**Results for crystals of space group Pm that contain silicon: volume per atom and lattice parameter b**

Using PBEsol in VASP, we calculate the volume per atom and lattice parameter b for each of 21 crystals of space group Pm that contain silicon. The table shows the values.

```
crystal	volume per atom (Å³)	b (Å)
Nb3IrSi4	14.8	3.822
TiNiIr2Si4	13.7	3.762
ZrNbSi2	16.2	3.740
Zr3Nb5Si8	15.9	3.736
Ti3PtSi4	14.5	3.716
ZrTi2TaSi4	15.3	3.678
Pt3RuSi2Ge2	15.1	3.581
Ni2PdPtSi2Ge2	13.9	3.480
NiPd3Si3Ge	14.2	3.432
Ni2AgPdSi4	13.7	3.426
Ni6Ir2Si7Ge	12.7	3.417
CoNi2PtSi4	12.5	3.364
VNi2Ir3SiGe2	13.3	3.330
SiGe2Sn3N8	13.9	3.208
Zr3Si5Ge4C4	14.9	3.165
Ge2SiN4	11.7	3.023
CoPtRu2Si4	13.2	3.020
Si4GeSnN8	11.6	3.017
HfSi4GeN8	11.8	3.012
TiNi2PdSi4	13.2	2.939
Si4SnC3	13.4	2.806
```

The lattice parameter b is largest for Nb3IrSi4, at 3.822 Å, and smallest for Si4SnC3, at 2.806 Å. As a tendency, the table pairs a larger lattice parameter b with a larger volume per atom. TiNiIr2Si4 and Zr3Si5Ge4C4 go against this tendency: TiNiIr2Si4 has the larger lattice parameter b (3.762 Å against 3.165 Å), yet its volume per atom is smaller, 13.7 Å³ against 14.9 Å³.